How crystals that contain hydrogen compare in mean nearest-neighbour distance, formation energy and density

Here we compare 15 crystals that contain hydrogen by their mean nearest-neighbour distance, formation energy and density. Every value comes from a SevenNet-0 calculation in SevenNet.

| crystal | structure | mean nearest-neighbour distance (Å) | formation energy (eV/atom) | density (g/cm³) |
|---|---|---|---|---|
| Sr3ZnHF7 | Amm2 | 2.31 | -3.041 | 4.065 |
| ScHF2 | P4/mmm | 2.04 | -2.682 | 2.050 |
| AlHO2 | Pnma | 1.38 | -2.347 | 3.313 |
| LaH3O3 | P6_3/m | 1.20 | -1.996 | 4.322 |
| TaNbH2O6 | R3 | 1.53 | -1.951 | 6.730 |
| TaNbH2O6 | R32 | 1.55 | -1.949 | 6.770 |
| Ti4H3F5 | P-43m | 2.04 | -1.707 | 4.309 |
| NaH6SO6F | R3 | 1.17 | -1.160 | 2.324 |
| AlH2F | P4/mmm | 1.76 | -1.044 | 1.805 |
| LiHS | Ama2 | 1.73 | -0.791 | 1.370 |
| CaMgFeH6 | F-43m | 1.76 | -0.460 | 2.723 |
| LiH | rock salt | 2.00 | -0.414 | 0.821 |
| ZrTiH2 | Pmmm | 1.92 | -0.394 | 5.119 |
| MgFePbH6 | F-43m | 1.77 | -0.055 | 6.071 |
| CsCdH3 | cubic perovskite | 2.35 | -0.004 | 5.059 |

The mean nearest-neighbour distance and the formation energy show no clear relation in this table. The mean nearest-neighbour distance barely separates Sr3ZnHF7 (2.31 Å) from CsCdH3 (2.35 Å). The formation energy does, with -3.041 eV/atom against -0.004 eV/atom. The formation energy ranges from -3.041 eV/atom for Sr3ZnHF7 up to -0.004 eV/atom for CsCdH3.